Each row holds one of 11 films that contain lithium. The columns give density of states near the Fermi level and work function. The values come from calculations with PBEsol in GPAW 26.7.0.

| crystal | crystal structure | film | DOS within 0.2 eV of the Fermi level (states/eV per atom) | work function (eV) |
|---|---|---|---|---|
| LiFeO2(11-20) | R-3m | 5.6 Å | 0.47 | 4.0 |
| LiPd2Bi(110) | P4/mmm | 7.2 Å | 0.55 | 4.3 |
| Li2CuAg3(001) | – | 14 Å, Cu at the surface | 0.30 | 3.8 |
| LiGa4AgIr2(110) | – | 8 Å, Ag at the surface | 0.44 | 4.7 |
| LiLaBi2(100) | P4/nmm | 9.1 Å | 0.45 | 3.8 |
| LiIn2Ru(110) | Heusler | 11.4 Å | 0.56 | 4.3 |
| CaLiAl4Si4(11-20) | – | 8 Å, Li at the surface | 0.42 | 4.8 |
| Li2InAg(110) | F-43m | 11.5 Å | 0.41 | 3.9 |
| LiIn(110) | – | 10 Å, Li at the surface | 0.41 | 3.3 |
| LiZnPt6(111) | – | 9 Å, Li at the surface | 0.96 | 5.0 |
| Li2Si(11-20) | R-3m | 8.6 Å | 0.21 | 3.3 |

The density of states near the Fermi level ranges from 0.21 states/eV per atom for Li2Si(11-20) to 0.96 states/eV per atom for LiZnPt6(111). The table shows a tendency. As the density of states near the Fermi level grows, the work function mostly grows as well. Compare LiFeO2(11-20) with CaLiAl4Si4(11-20). The density of states near the Fermi level of LiFeO2(11-20) is higher: 0.47 states/eV per atom against 0.42 states/eV per atom. The work function of LiFeO2(11-20) is smaller: 4.0 eV against 4.8 eV.